# Overview of band gap and density in crystals that contain hydrogen

For 8 crystals that contain hydrogen, the table gives the band gap and density calculated with PBEsol in GPAW 26.7.0.

```
crystal	structure	band gap (eV)	density (g/cm³)
Sr2AsH	P4/mmm	0.0	4.1
TiMoH	Amm2	0.0	7.1
ScH2	fluorite	0.0	3.0
SrCa2Ga3Ge3H3	R3	0.3	4.7
KMgH3	cubic perovskite	2.4	1.8
KNa3H4	Pm-3m	2.8	1.5
NaLi3H4	Pm-3m	3.2	1.0
NaGaH4	P4_2/nmc	3.6	2.2
```

The highest density in the table belongs to TiMoH (7.1 g/cm³), the lowest to NaLi3H4 (1.0 g/cm³). Crystals with a higher density mostly have a smaller band gap. Not every pair follows this. For SrCa2Ga3Ge3H3, the density is higher than for ScH2 (4.7 g/cm³ against 3.0 g/cm³), but the band gap is larger (0.3 eV against 0.0 eV). Averaged over the 3 crystals that contain sodium, the density is 1.6 g/cm³. For the rest it is 4.1 g/cm³.